# Calculated band gap and mean nearest-neighbour distance of crystals that contain zinc

We calculated the band gap and mean nearest-neighbour distance of 9 crystals that contain zinc with SCAN, using GPAW, and collect the results here.

```
crystal            band gap (eV)  mean nearest-neighbour distance (Å)
Ca3ZnO4 (Imm2)              2.70                                2.161
Mg5Zn3TeSeS6 (Cm)           1.89                                2.405
ZnO (rock salt)             1.51                                2.130
MgZn2CdO4 (Pm)              1.22                                1.983
ZnSe (P6_222)               1.18                                2.485
ZnCd3Te4 (P-43m)            1.12                                2.712
Li3Zn (Fm-3m)               0.00                                2.763
LiZn2Pt (Heusler)           0.00                                2.589
ZnAu (CsCl type)            0.00                                2.713
```

The 3 crystals that contain oxygen have a mean band gap of 1.81 eV, and the others one of 0.70 eV. On the whole, a larger band gap goes with a smaller mean nearest-neighbour distance, but not in every case. One exception is Ca3ZnO4, with a band gap of 2.70 eV and a mean nearest-neighbour distance of 2.161 Å, compared with MgZn2CdO4, with a band gap of 1.22 eV and a mean nearest-neighbour distance of 1.983 Å. Its band gap is larger, but its mean nearest-neighbour distance is larger.